The table lists the calculated density of states near the Fermi level and mean nearest-neighbour distance of 16 crystals that contain aluminium. All values were obtained with PBEsol in VASP 6.6.1.

```
crystal              DOS within 0.2 eV of the Fermi level (states/eV per atom)  mean nearest-neighbour distance (Å)
Al2In2As3N (R3m)                                                         0.093                               2.3221
AlNi (Cmcm)                                                              0.418                               2.3715
Al4Co3Ni (R3)                                                            0.736                               2.3715
Al2CoNi (P2_1)                                                           0.764                               2.3795
Al2Fe5 (R-3m)                                                            0.685                               2.4066
TiAl4CoNi2 (Pm)                                                          0.584                               2.4084
Al2Ni (P2_1/m)                                                           0.454                               2.4700
Al2GaInSe6 (P-3m1)                                                       0.365                               2.5235
AlCo2Rh (Pmmm)                                                           1.420                               2.5246
MnAlPt (P6_3/mmc)                                                        0.566                               2.5342
Al3Ni2Au3 (P4mm)                                                         0.375                               2.5603
YAlPt2P (P4/nmm)                                                         0.663                               2.5618
ZrAlPd2 (Heusler)                                                        0.671                               2.7650
AlIn4Sb4P (P4mm)                                                         0.449                               2.8687
GdAl2 (cubic Laves)                                                      0.531                               2.9282
CaAlCd (P-62m)                                                           0.588                               2.9394
```

Within this set, the mean nearest-neighbour distances and densities of states near the Fermi level show no evident correlation. The highest density of states near the Fermi level in the table is found for AlCo2Rh, at 1.420 states/eV per atom, and the lowest for Al2In2As3N, at 0.093 states/eV per atom.